The table lists the defect formation energy, maximum atomic spin moment and outward shift of the neighbours of 11 point defects in crystals that contain beryllium, calculated with PBE in VASP.

```
crystal     crystal structure                                                                                              defect  defect formation energy (eV)  max. spin moment of an atom (μB)  mean outward shift of neighbours (Å)
BeCo2O3                  Imm2                                                          O vacancy (next to 1 Be), cell of 29 atoms                           3.8                              2.25                                  0.33
BeCo                CsCl type                                                                 Co-on-Be antisite, cell of 32 atoms                           0.6                              1.78                                  0.05
CsBe2BO3F2                R32                                                                         B vacancy, cell of 35 atoms                          11.4                              0.71                                  0.13
MgBe3O4                    Cm                                                          Be vacancy (site 3 of 3), cell of 31 atoms                           7.6                              0.47                                  0.21
ZnBeO2                  I-42d                                                                        Zn vacancy, cell of 31 atoms                           4.7                              0.38                                  0.18
ZnBeS2                   P3m1  Be-on-S antisite (next to 3 Be and 1 Zn), −3% biaxial strain in the (0001) plane, cell of 36 atoms                           6.7                              0.36                                  0.11
BeO                  wurtzite                              Be vacancy, +2.4% biaxial strain in the (0001) plane, cell of 35 atoms                           8.3                              0.33                                  0.20
RbBe2BO3F2                R32                                                                        Be vacancy, cell of 35 atoms                          10.0                              0.32                                  0.17
ZnBe3O4                  Amm2                                                          Be vacancy (site 2 of 2), cell of 31 atoms                           7.6                              0.28                                  0.31
BeSO4                     I-4                                                                        Be vacancy, cell of 29 atoms                           9.1                              0.28                                  0.05
K4BeAsP                   R3m                                                                  P-on-Be antisite, cell of 28 atoms                           0.4                              0.17                                 -0.05
```

For the defect formation energy, the extremes are the B vacancy in CsBe2BO3F2 at 11.4 eV and the P-on-Be antisite in K4BeAsP at 0.4 eV. Sorting by outward shift of the neighbours does not bring the defect formation energy into any recognisable order for this set. The 8 crystals that contain oxygen have a mean defect formation energy of 7.8 eV. For the others, the mean is 2.6 eV.

For the defect energies, atoms are taken from or given to the pure elements, and the defects carry no charge.